Calculated formation energy and mean nearest-neighbour distance of crystals that contain silicon

For 16 crystals that contain silicon, we calculated the formation energy and mean nearest-neighbour distance with PET-MAD-S 1.6, using UPET 0.3.1. The results are collected in the table below. The mean atomic mass in the table is not a result of the calculations but follows directly from the formula.

| crystal | structure | mean atomic mass (u) | formation energy (eV/atom) | mean nearest-neighbour distance (Å) |
|---|---|---|---|---|
| HfVSi2 | Pmmm | 71.4 | -0.287 | 2.62 |
| ZrTi2TaSi4 | Pmm2 | 60.0 | -0.455 | 2.60 |
| TaWSi | P3m1 | 131.0 | 0.178 | 2.58 |
| Mg2Cu3Si | P6_3/mmc | 44.6 | -0.246 | 2.56 |
| MoSi2 | fluorite | 50.7 | 0.387 | 2.54 |
| Ti2MoSi6 | C222 | 40.0 | -0.489 | 2.53 |
| TiVSi4 | F222 | 35.2 | -0.483 | 2.49 |
| SiGe3 | P-6m2 | 61.5 | 0.021 | 2.42 |
| SiGe3 | C2/m | 61.5 | 0.020 | 2.41 |
| Si8Ge3C | Pm | 37.9 | 0.484 | 2.23 |
| Tl6SiGeF14 | Cmmm | 72.4 | -2.536 | 2.14 |
| TaSi5Ge4C2 | Pm | 53.0 | 0.263 | 2.12 |
| TiSi2C3 | P6_3mc | 23.3 | -0.260 | 1.90 |
| WSi2C3 | P3m1 | 46.0 | 0.039 | 1.90 |
| Si4SnC3 | Pm | 33.4 | 0.585 | 1.86 |
| Si3Ge2SnN8 | Cc | 32.9 | -0.644 | 1.77 |

Of all entries, Si4SnC3 shows the highest formation energy and Tl6SiGeF14 the lowest, at 0.585 eV/atom and -2.536 eV/atom respectively. Sorting the crystals by formation energy does not bring any clear order into their mean nearest-neighbour distances. A mean formation energy of 0.222 eV/atom is found for the 5 crystals that contain carbon, compared with -0.412 eV/atom for the rest.